# Elastic constant C33, elastic constant C13 and band gap for crystals of two elements

Each of the 8 crystals of two elements below appears with its elastic constant C33, elastic constant C13 and band gap, computed with LDA in CP2K.

| crystal | structure | C33 (GPa) | C13 (GPa) | band gap (eV) |
|---|---|---|---|---|
| Si3Sb4 | P6_3/m | 69 | 35 | 0.00 |
| CoBi | NiAs type | 198 | 97 | 0.00 |
| ScI3 | P-31m | 24 | 4 | 1.81 |
| SbI3 | P-31m | 20 | 6 | 1.61 |
| FeCo | WC type | 637 | 186 | 0.00 |
| Mg2Bi | P6/mmm | 45 | 34 | 0.00 |
| BiSe | P-3m1 | 57 | 33 | 0.00 |
| Al3S2 | R32 | 92 | 14 | 0.00 |

There is a tendency for the elastic constant C13 to be higher where the elastic constant C33 is higher. One case against the tendency: Al3S2, with a higher elastic constant C33 than Mg2Bi (92 GPa against 45 GPa), has an elastic constant C13 of 14 GPa, which is lower than the 34 GPa of Mg2Bi. The elastic constant C13 ranges from 4 GPa for ScI3 to 186 GPa for FeCo.